### Films with (100) faces compared by mean nearest-neighbour distance, work function and surface energy

Here we collect calculated values of the mean nearest-neighbour distance, work function and surface energy for 14 films with (100) faces. Every value comes from PBEsol calculations run in the unnamed plane-wave code.

```json
[
  {"crystal": "TiWO4(100)", "crystal structure": "Pmma", "film": "5.9 Å", "mean nearest-neighbour distance (Å)": 1.86, "work function (eV)": 3.993, "surface energy (J/m²)": 1.067},
  {"crystal": "ThFe2SiC(100)", "crystal structure": "Cmcm", "film": "7.7 Å", "mean nearest-neighbour distance (Å)": 2.05, "work function (eV)": 4.119, "surface energy (J/m²)": 2.533},
  {"crystal": "Hf4N3(100)", "crystal structure": "I4/mmm", "film": "6.7 Å", "mean nearest-neighbour distance (Å)": 2.19, "work function (eV)": 2.808, "surface energy (J/m²)": 1.779},
  {"crystal": "GaNi7P2(100)", "crystal structure": "I4/mmm", "film": "3.6 Å", "mean nearest-neighbour distance (Å)": 2.22, "work function (eV)": 4.832, "surface energy (J/m²)": 1.985},
  {"crystal": "MgNi2P(100)", "crystal structure": "Pnma", "film": "9.6 Å", "mean nearest-neighbour distance (Å)": 2.30, "work function (eV)": 3.518, "surface energy (J/m²)": 1.637},
  {"crystal": "CaZnNiP2(100)", "crystal structure": "I-4m2", "film": "3.9 Å", "mean nearest-neighbour distance (Å)": 2.35, "work function (eV)": 4.415, "surface energy (J/m²)": 0.896},
  {"crystal": "PdPtGe2(100)", "crystal structure": "Pmn2_1", "film": "9.1 Å", "mean nearest-neighbour distance (Å)": 2.46, "work function (eV)": 4.803, "surface energy (J/m²)": 1.432},
  {"crystal": "NaMnP(100)", "crystal structure": "P4/nmm", "film": "9.3 Å", "mean nearest-neighbour distance (Å)": 2.47, "work function (eV)": 3.237, "surface energy (J/m²)": 1.154},
  {"crystal": "CaNiGe(100)", "crystal structure": "P4/nmm", "film": "6.2 Å", "mean nearest-neighbour distance (Å)": 2.51, "work function (eV)": 3.224, "surface energy (J/m²)": 1.008},
  {"crystal": "CuAg2Sn(100)", "crystal structure": "Pmn2_1", "film": "4.6 Å", "mean nearest-neighbour distance (Å)": 2.73, "work function (eV)": 4.538, "surface energy (J/m²)": 0.853},
  {"crystal": "In4CuAg(100)", "crystal structure": "I422", "film": "13.5 Å", "mean nearest-neighbour distance (Å)": 2.73, "work function (eV)": 4.062, "surface energy (J/m²)": 0.701},
  {"crystal": "AuSn4(100)", "crystal structure": "Ccce", "film": "9.8 Å", "mean nearest-neighbour distance (Å)": 2.77, "work function (eV)": 4.299, "surface energy (J/m²)": 0.675},
  {"crystal": "HfGeTe(100)", "crystal structure": "P4/nmm", "film": "7.7 Å", "mean nearest-neighbour distance (Å)": 2.77, "work function (eV)": 4.405, "surface energy (J/m²)": 1.322},
  {"crystal": "InPb4Te5(100)", "crystal structure": "I4/mmm", "film": "4.5 Å", "mean nearest-neighbour distance (Å)": 2.99, "work function (eV)": 4.083, "surface energy (J/m²)": 0.254}
]
```

The highest surface energy in the table belongs to ThFe2SiC(100), at 2.533 J/m², and the lowest to InPb4Te5(100), at 0.254 J/m². As a general trend, a crystal with a larger mean nearest-neighbour distance tends to have a lower surface energy. One case running against this is MgNi2P(100), whose mean nearest-neighbour distance (2.30 Å) exceeds that of TiWO4(100) (1.86 Å) while its surface energy (1.637 J/m²) is higher than that of TiWO4(100) (1.067 J/m²).